# Films that contain silicon: work function and surface energy

Calculated with PBE in GPAW, the work function and surface energy of 10 films that contain silicon are listed here.

| crystal | crystal structure | film | work function (eV) | surface energy (J/m²) |
|---|---|---|---|---|
| ZnSiSb2(11-20) | P3m1 | 6.5 Å | 4.852 | 0.28 |
| CoNiSi2(001) | P2_1 | 8.9 Å | 4.686 | 1.22 |
| PdSi(010) | Pnma | 3.5 Å | 4.581 | 1.24 |
| TaIrSi2(100) | Pmn2_1 | 6.2 Å | 4.599 | 1.31 |
| TiTaSiGe(010) | Cm | 5.4 Å | 4.267 | 1.68 |
| ZrNbSi2(11-20) | R-3m | 7.4 Å | 4.299 | 1.83 |
| Ni3Si(111) | Cu3Au type | 8.1 Å | 4.979 | 1.89 |
| NiSi(001) | Pnma | 14.1 Å | 4.514 | 1.92 |
| TaSi2(0001) | P6_222 | 6.6 Å | 4.198 | 2.33 |
| Ta2NbSi6(001) | C222 | 13.2 Å | 4.181 | 2.38 |

The surface energy is highest for Ta2NbSi6(001) and lowest for ZnSiSb2(11-20). Crystals with a higher surface energy mostly have a smaller work function. An exception is Ni3Si(111). Its surface energy, 1.89 J/m², is higher than that of PdSi(010), 1.24 J/m², but its work function, 4.979 eV, is larger than the 4.581 eV of PdSi(010).